For 8 crystals that contain silicon, the table gives the densities as calculated with BEEF-vdW. The calculations were run in VASP 6.6.1. The mean atomic mass column does not come from the calculations but from the chemical formula.

```
crystal       structure  density (g/cm³)  mean atomic mass (u)
Zn2Si      antifluorite            5.020                    53
Si7Sn               R3m            2.958                    39
MgCdSi2P4           I-4            3.063                    40
PtIrSi2          Pmc2_1           12.285                   111
TaWSi4           P4/mmm            9.356                    80
CdSiP2            I-42d            3.849                    51
NiPtSi2          Pmn2_1            9.220                    77
Si7Ge               R3m            2.692                    34
```

If you rank the crystals by mean atomic mass and then by density, you get the same ranking both times. The lowest density belongs to Si7Ge, at 2.692 g/cm³. The highest belongs to PtIrSi2, at 12.285 g/cm³.